Calculated distance to the site's neighbours and change in volume per atom for point defects in crystals that contain gallium

For 11 point defects in crystals that contain gallium the distance to the site's neighbours and change in volume per atom were computed with PET-OMat-S, using UPET, and the results are listed below.

\begin{tabular}{lrrrr}
\hline
crystal & crystal structure & defect & mean distance to neighbours (Å) & change in volume (\%) \\
\hline
AlGa2AsP2 & P3m1 & 25\% Sn & 2.691 & 6.22 \\
GaFe3 & Fm-3m & 25\% Sn & 2.591 & 3.86 \\
AlGa2N3 & Imm2 & Ti-doped, cell of 30 atoms & 1.948 & 0.36 \\
GaCo & CsCl type & Ge-doped, cell of 32 atoms & 2.464 & 0.16 \\
Ga6Sb5As & Cm & Si-doped, cell of 36 atoms & 2.656 & 0.05 \\
GaInO3 & P6\_3/mmc & Co-doped, cell of 40 atoms & 1.960 & -0.15 \\
Ga2InAs3 & P3m1 & Zn-doped, cell of 24 atoms & 2.491 & -0.58 \\
GaInSb2 & P3m1 & Ti-doped, cell of 36 atoms & 2.711 & -0.81 \\
Zr5Ga2C3 & R-3m & Ta-doped, cell of 30 atoms & 2.319 & -1.07 \\
Al3Ga2Sb5 & R3m & Ge-doped, cell of 30 atoms & 2.500 & -1.40 \\
GaAlP2 & Cm & 25\% Ni & 2.256 & -2.71 \\
\hline
\end{tabular}

Of all the entries, Ti-doped GaInSb2 comes out with the largest distance to the site's neighbours (2.711 Å) and Ti-doped AlGa2N3 with the smallest (1.948 Å). In this table there is no clear relation between the change in volume per atom and the distance to the site's neighbours. The mean distance to the site's neighbours is 2.622 Å for the 3 crystals that contain antimony and 2.340 Å for all the others.